The table below lists the minimum direct gaps of 8 crystals that contain nitrogen, calculated with PBEsol in FLEUR MaX-R8.1. The structures were taken from an earlier relaxation with LDA. The mean atomic mass follows from the chemical formula, so it does not depend on the calculations.

<table>
<tr><th>crystal</th><th>minimum direct gap (eV)</th><th>mean atomic mass (u)</th></tr>
<tr><td>ScGaN2 (R-3m)</td><td>2.8</td><td>36</td></tr>
<tr><td>AlN (zinc blende)</td><td>4.2</td><td>20</td></tr>
<tr><td>Hf3N4 (Fd-3m)</td><td>0.9</td><td>84</td></tr>
<tr><td>Sc2InN3 (C2/m)</td><td>1.0</td><td>41</td></tr>
<tr><td>Y6AlInN8 (C2/m)</td><td>0.8</td><td>49</td></tr>
<tr><td>MgMoN2 (P6_3/mmc)</td><td>1.9</td><td>37</td></tr>
<tr><td>Y6ScInN8 (C2/m)</td><td>0.7</td><td>50</td></tr>
<tr><td>Y6GaInN8 (C2/m)</td><td>0.8</td><td>52</td></tr>
</table>

For most pairs of crystals, the one with the higher mean atomic mass has the smaller minimum direct gap. The comparison of Hf3N4 with Y6ScInN8 departs from the trend: the mean atomic mass is 84 u for Hf3N4 and 50 u for Y6ScInN8, but the minimum direct gap is 0.9 eV and 0.7 eV, so Hf3N4 has the larger value. The largest minimum direct gap in the table belongs to AlN (4.2 eV), the smallest to Y6ScInN8 (0.7 eV). Of the crystals in the table, 4 contain indium. Their mean minimum direct gap is 0.8 eV, against 2.5 eV for the others.